## Calculation of volume per atom, formation energy and density for crystals that contain indium

For 9 crystals that contain indium, the volume per atom, formation energy and density were calculated with PBE using the unnamed code, and the values are given below. The values of mean atomic mass were obtained from the formula, not from the calculations. With PBE, volumes are usually slightly overestimated compared with measurement, and densities are therefore slightly too low. No conclusion can be drawn from such calculations as to whether each of these crystals can be made, and some have been described only on paper.

```
crystal,structure,volume per atom (Å³),formation energy (eV/atom),mean atomic mass (u),density (g/cm³)
Ga5InN6,P3m1,12.44,-0.31,46,6.1
Ga2InSn3,I-4m2,25.51,0.08,102,6.6
In2Ni3Cu3,R-3m,13.73,0.01,75,9.0
InCuO,Cmme,18.76,-0.47,65,5.7
AlInSbP,Cm,27.96,-0.23,74,4.4
Ga2In2SbP3,R3m,25.91,-0.23,73,4.7
GaIn3As4,P3m1,28.16,-0.23,89,5.3
La2Al2InSb,Imm2,27.26,-0.56,95,5.8
In3Cu5O4,P2,17.33,-0.44,61,5.8
```

- The largest volume per atom in the table is found for GaIn3As4 (28.16 Å³), the smallest for Ga5InN6 (12.44 Å³).
- A tendency is seen for the density to fall as the volume per atom rises: a larger volume per atom mostly goes with a lower density.
- This tendency is not followed by Ga2InSn3 and In3Cu5O4. Although Ga2InSn3 has the larger volume per atom (25.51 Å³, compared with 17.33 Å³ for In3Cu5O4), its density of 6.6 g/cm³ is higher than the 5.8 g/cm³ of In3Cu5O4.
- A larger volume per atom is found for Ga2InSn3 than for In3Cu5O4, yet Ga2InSn3 is the denser. Density equals the mean atomic mass divided by the volume per atom, and the mean atomic mass of Ga2InSn3, 102 u, is sufficiently higher than that of In3Cu5O4, 61 u, to explain this.
- The volume per atom is nearly the same for Ga2InSn3 (25.51 Å³) and Ga2In2SbP3 (25.91 Å³), but the density differs clearly: 6.6 g/cm³ against 4.7 g/cm³.
- For the 3 entries that contain copper, the mean volume per atom comes to 16.61 Å³. The other entries give a mean of 24.54 Å³.